**Values of maximum atomic spin moment and maximum gap near the Fermi level for a set of point defects in crystals that contain oxygen**

Here are 8 point defects in crystals that contain oxygen with their maximum atomic spin moment and maximum gap near the Fermi level, calculated with DD-PBE0 using the unnamed plane-wave code. All structures had been relaxed beforehand with r2SCAN.

| crystal | crystal structure | defect | max. spin moment of an atom (μB) | max. gap near the Fermi level (eV) |
|---|---|---|---|---|
| Sc2O3 | C2/m | Cd-doped, cell of 45 atoms | 0.31 | 4.36 |
| YGaO3 | Pnma | Cd-doped, cell of 40 atoms | 0.22 | 4.26 |
| GeO2 | P4_12_12 | Fe-doped, cell of 24 atoms | 3.38 | 4.14 |
| Ca2Sn3O8 | C2/m | Ga-doped, cell of 26 atoms | 0.24 | 3.74 |
| MgVO3 | Cmcm | Fe-doped, cell of 40 atoms | 3.82 | 2.29 |
| BiFeO3 | R3c | Au-doped, cell of 40 atoms | 3.81 | 1.43 |
| BaCu2O2 | I4_1/amd | Cd-doped, cell of 30 atoms | 0.13 | 1.24 |
| WO3 | P4/nmm | Rh-doped, cell of 32 atoms | 0.95 | 0.82 |

No clear link shows up between the maximum gap near the Fermi level and the maximum atomic spin moment in this set. In terms of maximum gap near the Fermi level, the range runs from 0.82 eV for Rh-doped WO3 up to 4.36 eV for Cd-doped Sc2O3.